For 12 crystals that contain zirconium I computed the volume per atom, density and formation energy with LDA in CP2K, and the results are collected in the table below. Unlike the other columns, the mean atomic mass is simply worked out from the formula.

\begin{tabular}{lrrrrr}
\hline
crystal & structure & volume per atom (Å³) & density (g/cm³) & formation energy (eV/atom) & mean atomic mass (u) \\
\hline
ZrMoN2 & P-6m2 & 10.534 & 8.481 & -1.334 & 54 \\
ZrNi & Cmcm & 15.622 & 7.968 & -0.481 & 75 \\
ZrTe & Pnma & 23.504 & 7.730 & -0.971 & 109 \\
ZrTiTe2N & R3m & 19.432 & 6.978 & -1.262 & 82 \\
ZrTi2N3 & C2/m & 9.939 & 6.376 & -2.213 & 38 \\
ZrTi3N4 & Cmmm & 9.730 & 6.205 & -2.216 & 36 \\
Zr5P3C2 & R-3m & 15.424 & 6.169 & -1.225 & 57 \\
ZrTiC2 & P4/mmm & 11.136 & 6.081 & -0.838 & 41 \\
ZrTiSe4 & P2\_1/m & 20.728 & 6.075 & -1.189 & 76 \\
Zr3TiO8 & P-43m & 10.484 & 5.933 & -3.726 & 37 \\
ZrSnTe2S2 & P3m1 & 25.413 & 5.764 & -0.780 & 88 \\
ZrGeO4 & I-4m2 & 12.100 & 5.211 & -2.743 & 38 \\
\hline
\end{tabular}

Looking at the formation energy, the extremes are ZrNi at -0.481 eV/atom and Zr3TiO8 at -3.726 eV/atom. There is a general tendency for the formation energy to be higher where the mean atomic mass is higher, with some exceptions. This does not hold for ZrTiTe2N and ZrTiC2: the mean atomic mass of ZrTiTe2N is higher (82 u compared with 41 u), but its formation energy is lower, -1.262 eV/atom against -0.838 eV/atom.